Computed volume per atom, formation energy and density for crystals that contain ruthenium

Using SevenNet 0.13.0 and SevenNet-0, we obtained the volume per atom, formation energy and density of 10 crystals that contain ruthenium, listed in the table that follows. We include the mean atomic mass for reference. It is obtained from the formula, not computed.

```json
[
  {"crystal": "Pt3Ru", "structure": "Imm2", "volume per atom (Å³)": 15.3, "mean atomic mass (u)": 171.58, "formation energy (eV/atom)": 0.0751, "density (g/cm³)": 18.609},
  {"crystal": "HfRuSb", "structure": "half-Heusler", "volume per atom (Å³)": 21.7, "mean atomic mass (u)": 133.77, "formation energy (eV/atom)": 0.0196, "density (g/cm³)": 10.259},
  {"crystal": "TaNb2Ru3", "structure": "P4/mmm", "volume per atom (Å³)": 16.2, "mean atomic mass (u)": 111.66, "formation energy (eV/atom)": -0.2525, "density (g/cm³)": 11.444},
  {"crystal": "Hf3CoRu2B3", "structure": "Amm2", "volume per atom (Å³)": 12.7, "mean atomic mass (u)": 92.11, "formation energy (eV/atom)": -0.7240, "density (g/cm³)": 12.056},
  {"crystal": "ZrRu2Pb3O9", "structure": "Cmmm", "volume per atom (Å³)": 13.6, "mean atomic mass (u)": 70.60, "formation energy (eV/atom)": -1.4412, "density (g/cm³)": 8.638},
  {"crystal": "CoRuSiGe", "structure": "Pmn2_1", "volume per atom (Å³)": 13.5, "mean atomic mass (u)": 65.18, "formation energy (eV/atom)": -0.4180, "density (g/cm³)": 8.029},
  {"crystal": "Al2CoCuRu2", "structure": "P4/mmm", "volume per atom (Å³)": 13.0, "mean atomic mass (u)": 63.10, "formation energy (eV/atom)": -0.2859, "density (g/cm³)": 8.061},
  {"crystal": "Al6Cu4IrRu", "structure": "P2/m", "volume per atom (Å³)": 14.3, "mean atomic mass (u)": 59.11, "formation energy (eV/atom)": -0.3595, "density (g/cm³)": 6.888},
  {"crystal": "BaSrRu2O6", "structure": "Imm2", "volume per atom (Å³)": 13.0, "mean atomic mass (u)": 52.31, "formation energy (eV/atom)": -1.7674, "density (g/cm³)": 6.657},
  {"crystal": "TiIrRu2O8", "structure": "P2/m", "volume per atom (Å³)": 10.8, "mean atomic mass (u)": 47.52, "formation energy (eV/atom)": -1.4489, "density (g/cm³)": 7.274}
]
```

Pt3Ru has the highest formation energy in the table, at 0.0751 eV/atom, and BaSrRu2O6 has the lowest formation energy, at -1.7674 eV/atom. Broadly, where the mean atomic mass is higher, the formation energy is higher too. The trend does not hold for Hf3CoRu2B3 and Al2CoCuRu2. Although the mean atomic mass of Hf3CoRu2B3 is higher (92.11 u versus 63.10 u), its formation energy (-0.7240 eV/atom) is lower than that of Al2CoCuRu2 (-0.2859 eV/atom). Another case runs against the tendency as well. Although the mean atomic mass of ZrRu2Pb3O9 (70.60 u) is higher than that of Al6Cu4IrRu (59.11 u), the formation energy of ZrRu2Pb3O9 is lower than that of Al6Cu4IrRu, with -1.4412 eV/atom against -0.3595 eV/atom.